Computed formation energy, effective electron mass and mean nearest-neighbour distance for a set of crystals that contain gallium

The table below lists the formation energy, effective electron mass and mean nearest-neighbour distance of 8 crystals that contain gallium, all calculated with r2SCAN in the unnamed code.

```
crystal	formation energy (eV/atom)	electron mass (mₑ)	mean nearest-neighbour distance (Å)
Li2GaInO4 (C2/m)	-2.03	0.38	2.04
ScGa2Cu3O6 (C2/m)	-1.85	0.59	1.89
BaAlGaO4 (P6_3)	-2.87	0.43	1.92
AlGaBAs3 (P3m1)	-0.20	0.12	2.27
YGa4N5 (C2/m)	-0.48	0.17	2.06
Al2GaIn2B3P8 (Pm)	-0.23	0.49	2.18
GaAl3N4 (P-43m)	-1.37	0.46	1.90
Al3Ga2AsP4 (R3m)	-0.63	0.34	2.38
```

The formation energy ranges from -2.87 eV/atom for BaAlGaO4 up to -0.20 eV/atom for AlGaBAs3. A higher formation energy and a larger mean nearest-neighbour distance tend to go together in these crystals, even if not every crystal fits the pattern.

Look at ScGa2Cu3O6 and BaAlGaO4 to see that the rule is not strict: ScGa2Cu3O6 has a higher formation energy (-1.85 eV/atom against -2.87 eV/atom), but a smaller mean nearest-neighbour distance (1.89 Å against 1.92 Å). The 3 crystals that contain oxygen have a mean formation energy of -2.25 eV/atom, while the rest average -0.58 eV/atom.